The table below lists the shear modulus, maximum zone-centre phonon frequency without LO shift and elastic constant C33 of 9 crystals that contain sulfur, as calculated with rVV10 in the unnamed plane-wave code.

```
crystal,shear modulus (GPa),"max. phonon at Γ, no LO shift (cm⁻¹)",C33 (GPa)
TaW3Se2S6 (P3m1),33.6,402.39,58.9
NbWMo2S8 (P-6m2),32.6,433.12,58.8
Pt2TeSe2S (P3m1),29.5,278.96,41.8
GeSnSeS3 (P3m1),19.8,332.89,33.7
TiSnSe2S2 (P3m1),19.7,318.92,38.2
In2Ge2S5 (P-3m1),18.7,300.69,41.0
Re4Te5S3 (P3m1),17.4,349.34,56.0
ReTeS (R3m),16.6,353.17,54.7
In2SeS (P6_3mc),13.8,256.27,40.6
```

A higher maximum zone-centre phonon frequency without LO shift was usually found in the crystals whose elastic constant C33 was higher. Compared with GeSnSeS3, Pt2TeSe2S had a higher elastic constant C33, 41.8 GPa against 33.7 GPa, and yet a lower maximum zone-centre phonon frequency without LO shift, 278.96 cm⁻¹ against 332.89 cm⁻¹, contrary to the tendency. For the 5 crystals in the table that contain selenium, the elastic constant C33 averaged 42.6 GPa. The remaining crystals averaged 52.6 GPa. Of the crystals in the table, TaW3Se2S6 had the highest elastic constant C33, at 58.9 GPa, and GeSnSeS3 the lowest, at 33.7 GPa.

Calculations of this type could not tell whether each of the crystals was possible to make, and a number of them existed only on paper.